## Band gap and mean nearest-neighbour distance for a set of crystals that contain zinc

Here you will find 10 crystals that contain zinc with their band gap and mean nearest-neighbour distance, each value calculated using PBE+D3(BJ) as implemented in VASP.

```
crystal     structure  band gap (eV)  mean nearest-neighbour distance (Å)
Zn2TeSe           R3m            0.6                               2.4985
TiZnPbS4          R3m            0.0                               2.4433
ZnCdSnO3         P4mm            0.3                               2.1340
ZnCdP2O6           R3            1.5                               1.6805
ZnHg2Se3           C2            0.7                               2.5098
MgZnBr4          C2/m            3.3                               2.6387
MgZn3Se2S2       P3m1            1.8                               2.3752
Zn2AsBr            P2            0.5                               2.4179
Mg3ZnO4        P4/mmm            2.6                               2.1019
ZnHgI4          P-4m2            1.5                               2.7370
```

Within this table, the band gap and the mean nearest-neighbour distance look unrelated. The largest mean nearest-neighbour distance in the table belongs to ZnHgI4, at 2.7370 Å. At the other end, ZnCdP2O6 has the smallest mean nearest-neighbour distance, at 1.6805 Å.